Table of band gap and width of the top valence band for crystals that contain bismuth

The unnamed code was used with PBE to calculate the band gap and width of the top valence band of the 6 crystals that contain bismuth tabulated below.

| crystal | band gap (eV) | top valence band width (eV) |
|---|---|---|
| Cs2NaBiF6 (Fm-3m) | 5.03 | 0.59 |
| BiOF (P4/nmm) | 3.15 | 1.05 |
| BiF3 (ReO3 type) | 3.13 | 3.14 |
| Cs2AgBiBr6 (Fm-3m) | 1.33 | 1.05 |
| TlBiS2 (R-3m) | 0.50 | 1.72 |
| BiB (zinc blende) | 0.14 | 4.05 |

BiB has the largest width of the top valence band of all entries, at 4.05 eV. At the other end is Cs2NaBiF6, with 0.59 eV. On the whole, width of the top valence band and band gap move in opposite directions: where the width of the top valence band is larger, the band gap tends to be smaller. One counter-example is BiF3, whose width of the top valence band of 3.14 eV is larger than the 1.05 eV of Cs2AgBiBr6. Even so, its band gap is larger, at 3.13 eV compared with 1.33 eV.